**Point defects in crystals that contain silver: change in volume per atom, density of states near the Fermi level and distance to the site's neighbours**

We calculate the change in volume per atom, density of states near the Fermi level and distance to the site's neighbours of 8 point defects in crystals that contain silver with LDA, using the unnamed plane-wave code, and collect the results below.

| crystal | crystal structure | defect | change in volume (%) | DOS within 0.4 eV of the Fermi level (states/eV per atom) | mean distance to neighbours (Å) |
|---|---|---|---|---|---|
| Al5Ag | P2/m | Ti-doped, cell of 36 atoms | −0.3 | 0.4 | 2.79 |
| Ni4AgAuSn4 | Pm | 25% As | −3.2 | 0.4 | 2.39 |
| Ti2Ag | I4/mmm | In-doped, cell of 27 atoms | 0.9 | 0.8 | 2.89 |
| LiAg7 | Fm-3m | Au-doped, cell of 32 atoms | 0.2 | 0.3 | 2.82 |
| Cu3Ag3Sn2 | Pmm2 | 16.7% Cd, −0.75% biaxial strain in the (100) plane | 0.9 | 0.2 | 2.87 |
| Cd2AgAu | Heusler | 25% Zn | −0.4 | 0.2 | 2.81 |
| Cu2AgSn | P2_1/m | 25% Fe | −0.9 | 0.6 | 2.70 |
| CsAg4Se3 | P4/mmm | Cl-doped, cell of 32 atoms | 0.8 | 0.3 | 2.86 |

The table shows no clear relation between the density of states near the Fermi level and the distance to the site's neighbours.